## Results for crystals with the cubic perovskite structure: transverse speed of sound, band gap and Poisson's ratio

For 9 crystals with the cubic perovskite structure, the table gives the transverse speed of sound, band gap and Poisson's ratio as calculated with PBEsol. The calculations were run in the unnamed plane-wave code.

```
crystal  transverse speed of sound (km/s)  band gap (eV)  Poisson's ratio
CaNiCl3                              2.08          0.000            0.385
KPdF3                                2.13          0.000            0.383
KZnF3                                3.01          3.708            0.302
CsSnI3                               1.36          0.150            0.301
CsZnF3                               2.50          3.709            0.298
HfSnO3                               3.20          1.694            0.294
RbZnF3                               2.75          3.723            0.293
BaRuO3                               3.46          0.000            0.276
VAlO3                                4.99          0.000            0.271
```

Of the crystals in the table, CaNiCl3 has the highest Poisson's ratio, at 0.385, and VAlO3 has the lowest, at 0.271. The Poisson's ratio mostly runs against the transverse speed of sound, so that a higher transverse speed of sound tends to come with a lower Poisson's ratio. One exception is KPdF3 compared with CsSnI3: its transverse speed of sound is higher, 2.13 km/s against 1.36 km/s, but its Poisson's ratio of 0.383 is higher than the 0.301 of CsSnI3. If only the 3 crystals that contain oxygen are considered, the mean Poisson's ratio is 0.280. The remaining crystals give a mean of 0.327.

As is usual for PBEsol, the calculated band gaps are expected to be smaller than measured ones.